### Calculated outward shift of the neighbours and defect formation energy of point defects in crystals that contain manganese

The following table contains the outward shift of the neighbours and defect formation energy of 19 point defects in crystals that contain manganese. None of the values are measured. They were obtained from calculations with PBE in the unnamed plane-wave code.

| crystal | crystal structure | defect | mean outward shift of neighbours (Å) | defect formation energy (eV) |
|---|---|---|---|---|
| Mn3O4 | I4_1/amd | Mn vacancy (site 1 of 2), cell of 27 atoms | 0.2 | -2.015 |
| Mn2NiO3 | P-3m1 | Mn-on-Ni antisite, cell of 48 atoms | 0.0 | -1.188 |
| MnCoNi6 | P4/mmm | Mn-on-Co antisite, cell of 32 atoms | 0.0 | -0.529 |
| MnNiP | P-62m | Mn-on-Ni antisite, cell of 27 atoms | 0.0 | -0.142 |
| Mn2HN | R-3m | H vacancy, cell of 27 atoms | 0.0 | 0.128 |
| Mn3P2 | C2/m | Mn vacancy (11-fold site), cell of 29 atoms | 0.0 | 0.261 |
| TiMn2B6 | R-3m | Mn vacancy, cell of 35 atoms | 0.0 | 1.265 |
| MnFe7N2 | P4/mmm | Mn vacancy, cell of 39 atoms | 0.0 | 1.330 |
| MnFe2Ge | R-3m | Mn vacancy, cell of 31 atoms | 0.0 | 1.459 |
| MnHg | CsCl type | Hg vacancy, cell of 31 atoms | -0.1 | 1.487 |
| Zr6MnTe2 | P-62m | Mn-on-Zr antisite (13-fold site), cell of 27 atoms | 0.0 | 1.493 |
| MnFePd6 | Fm-3m | Pd vacancy, cell of 31 atoms | 0.0 | 1.523 |
| MnNi6Se8 | Fm-3m | Se vacancy (6-fold site), cell of 29 atoms | 0.0 | 1.580 |
| LuMnCoSi2 | I-4m2 | Co vacancy, cell of 24 atoms | -0.1 | 2.264 |
| MnAl2O4 | spinel | Mn vacancy, cell of 55 atoms | 0.1 | 3.287 |
| MnCO3 | R-3c | C vacancy, cell of 39 atoms | 0.4 | 3.322 |
| MnZnO2 | P1 | O vacancy (site 3 of 4), cell of 31 atoms | -0.2 | 3.455 |
| Mn2TeSe | Cm | Se vacancy, cell of 31 atoms | -0.4 | 3.853 |
| V2MnFeO7 | C2 | O vacancy (site 2 of 4), cell of 32 atoms | 0.2 | 4.252 |

In this table, the outward shift of the neighbours and the defect formation energy show no clear relation to each other. In this set, the O vacancy in V2MnFeO7 stands at the top in defect formation energy, with 4.252 eV, and the Mn vacancy in Mn3O4 at the bottom, with -2.015 eV. Averaged over the 4 crystals that contain nickel, the defect formation energy is -0.070 eV. For the remaining crystals the mean is 1.824 eV. All defects considered here are neutral. Their energies are given for atoms exchanged with the pure elements.